For 6 crystals of space group P-3m1, the table shows volume per atom, density and maximum atomic spin moment. These are results of r2SCAN calculations run in the unnamed plane-wave code.

```
crystal,volume per atom (Å³),density (g/cm³),max. spin moment of an atom (μB)
Eu3Te2S,31.672,6.494,6.87
NaVS2,18.252,3.140,1.76
CrCuS2,15.099,4.940,2.80
AlCo2,11.451,7.002,2.24
MnCu2N2,9.636,7.239,2.57
Li2MnN2,8.266,3.891,2.68
```

Of the crystals listed, Eu3Te2S has the largest volume per atom (31.672 Å³). The smallest belongs to Li2MnN2 (8.266 Å³). In this set, the volume per atom does not follow the maximum atomic spin moment in any clear way. The 3 crystals that contain sulfur have a mean volume per atom of 21.674 Å³. The others average 9.784 Å³.